# Table of work function and mean nearest-neighbour distance: sheets that contain tantalum

Listed below are 17 sheets that contain tantalum together with their work function and mean nearest-neighbour distance. The values come from PBE+D3(BJ) calculations performed in VASP.

```
crystal,form,work function (eV),mean nearest-neighbour distance (Å)
HfTaTe2S2,single layer,4.604,2.603
TaSnSe2S2,single layer,5.318,2.557
TaSe2,"turned 180°, Se over Ta",5.391,2.598
Ta2Se3S,single layer,5.491,2.528
TaMoS4,single layer,5.893,2.426
Ta2ZnS4,2 layers,5.283,2.474
TaWSe4,3 layers,5.342,2.553
LiTa2S4,2 layers,5.757,2.468
HfTaPtSe6,single layer,4.569,2.549
TaS2,"parallel, S over a hollow",5.924,2.469
LuTaSe2S2,2 layers,5.694,2.525
TaTe2,4 layers,5.002,2.788
ZrTaSnS6,2 layers,5.547,2.502
Ta2SnSe6,2 layers,5.165,2.637
TaIrTe4,2 layers,4.299,2.702
TaMoSe4,2 layers,5.434,2.554
Ta2NiS5,2 layers,5.485,2.340
```

In general, the mean nearest-neighbour distance falls as the work function rises, though not in every case. One departure concerns TaSe2 and HfTaPtSe6. The work function is 5.391 eV for TaSe2 and 4.569 eV for HfTaPtSe6, while the mean nearest-neighbour distance is 2.598 Å and 2.549 Å respectively, so the mean nearest-neighbour distance of TaSe2 is larger despite the larger work function. A second departure is seen for TaMoSe4 relative to Ta2ZnS4: the work function of TaMoSe4 is larger, 5.434 eV versus 5.283 eV, whereas its mean nearest-neighbour distance is larger, 2.554 Å versus 2.474 Å.